Computed mean nearest-neighbour distance, lattice parameter c and band gap in crystals of space group P4/nmm

We calculated the mean nearest-neighbour distance, lattice parameter c and band gap of 9 crystals of space group P4/nmm with LDA in ABINIT and give the results in the table. The mean atomic mass is not a calculated result. It follows directly from the formula.

| crystal | mean atomic mass (u) | mean nearest-neighbour distance (Å) | c (Å) | band gap (eV) |
|---|---|---|---|---|
| LiBeP | 16 | 2.302 | 5.8740 | 1.0 |
| LiBeAs | 30 | 2.389 | 6.0550 | 0.9 |
| LiBeSb | 46 | 2.595 | 6.4034 | 0.7 |
| BaIF | 94 | 2.926 | 7.6952 | 3.7 |
| PbIF | 118 | 2.772 | 8.6974 | 1.5 |
| KCdBi | 120 | 3.163 | 8.1305 | 0.0 |
| HfAg | 143 | 2.818 | 6.3894 | 0.0 |
| HfCd | 145 | 3.001 | 8.6920 | 0.0 |
| HfAu | 188 | 2.788 | 6.1801 | 0.0 |

For LiBeP 1.0 eV, LiBeAs 0.9 eV, LiBeSb 0.7 eV, where one element moves down its group, the band gap goes down at each step. Crystals with a higher mean atomic mass mostly have a smaller band gap, though not in every case. Compare BaIF and LiBeP: the mean atomic mass is 94 u for BaIF and 16 u for LiBeP, while the band gap is 3.7 eV and 1.0 eV. So here the higher mean atomic mass goes with the larger band gap.